# Maximum shift of a host atom and maximum gap near the Fermi level for point defects in crystals that contain platinum

Here we collect 7 point defects in crystals that contain platinum. For each one the table gives the maximum shift of a host atom and maximum gap near the Fermi level, calculated with PBEsol using Quantum ESPRESSO 7.5.

```
crystal      crystal structure                                      defect  max. shift of a host atom (Å)  max. gap near the Fermi level (eV)
Ti4Pt4SiGe3               Amm2  Ti vacancy (site 2 of 3), cell of 23 atoms                           0.04                                 0.4
Ca6PtO8                  Fm-3m            O interstitial, cell of 31 atoms                           0.44                                 1.7
K2PtC2                   P-3m1                Pt vacancy, cell of 29 atoms                           0.11                                 1.0
Rb4TiPtF12               P-3m1   F vacancy (5-fold site), cell of 35 atoms                           0.32                                 0.9
K4PtGeF12                P-3m1            F interstitial, cell of 37 atoms                           1.25                                 2.4
Ti2Pt2SiGe                 R3m  Ti vacancy (site 1 of 2), cell of 23 atoms                           0.04                                 0.5
ZnPt3O6                   Cmmm   O vacancy (4-fold site), cell of 29 atoms                           0.19                                 0.2
```

- The F interstitial in K4PtGeF12 comes out on top in maximum gap near the Fermi level, at 2.4 eV, while the O vacancy in ZnPt3O6 sits at the bottom with 0.2 eV.
- Crystals with a larger maximum shift of a host atom tend to have a larger maximum gap near the Fermi level as well, though not in every case.
- An example that breaks the pattern: the O vacancy in ZnPt3O6 (maximum shift of a host atom 0.19 Å, maximum gap near the Fermi level 0.2 eV) and the Ti vacancy in Ti2Pt2SiGe (maximum shift of a host atom 0.04 Å, maximum gap near the Fermi level 0.5 eV). Although the maximum shift of a host atom of the O vacancy in ZnPt3O6 is larger, its maximum gap near the Fermi level is smaller.
- Crystals that contain titanium (3 of them) have a mean maximum gap near the Fermi level of 0.6 eV, whereas the other crystals average 1.3 eV.